Here are 7 crystals of space group P2/m that contain ruthenium with their lattice parameter a and shear modulus. The values come from SevenNet-l3i5 calculations run in SevenNet.

| crystal | a (Å) | shear modulus (GPa) |
|---|---|---|
| CoNi4Ru3 | 4.441 | 84.02 |
| HfNbRu2O8 | 4.686 | 75.30 |
| TiRu3O8 | 4.541 | 73.52 |
| CoNiRu2 | 4.464 | 70.03 |
| TiTa2RuO8 | 4.749 | 69.26 |
| HfRu2MoO8 | 4.707 | 65.43 |
| Co2NiRuSi8 | 6.798 | 21.40 |

The highest shear modulus belongs to CoNi4Ru3 (84.02 GPa), the lowest to Co2NiRuSi8 (21.40 GPa). On the whole, shear modulus goes down as lattice parameter a goes up: where the lattice parameter a is larger, the shear modulus tends to be lower. This does not hold for HfNbRu2O8 and CoNiRu2, though: the lattice parameter a of HfNbRu2O8 is larger (4.686 Å compared with 4.464 Å), yet its shear modulus is higher than that of CoNiRu2 (75.30 GPa compared with 70.03 GPa).